## Computed minimum direct gap and electron affinity of selected sheets that contain lead

This brief collects calculated values of minimum direct gap and electron affinity for 6 sheets that contain lead. All calculations were done with HSE06@PBE in GPAW 26.7.0. The crystal structures had been relaxed with rev-vdW-DF2 before these calculations.

| crystal | form | minimum direct gap (eV) | electron affinity (eV) |
|---|---|---|---|
| PbSe | 2 layers | 1.565 | 3.225 |
| PbI2 | 4 layers | 2.979 | 3.618 |
| SnPb2O3 | single layer | 3.222 | 1.925 |
| PbBr2 | parallel, Br over a deeper Br | 3.584 | 4.037 |
| PbIF | single layer | 3.618 | 3.990 |
| PbC2O4 | single layer | 4.596 | 2.361 |

The electron affinity is largest for PbBr2 and smallest for SnPb2O3, with values of 4.037 eV and 1.925 eV. In this table, the electron affinity and the minimum direct gap show no clear relation to each other.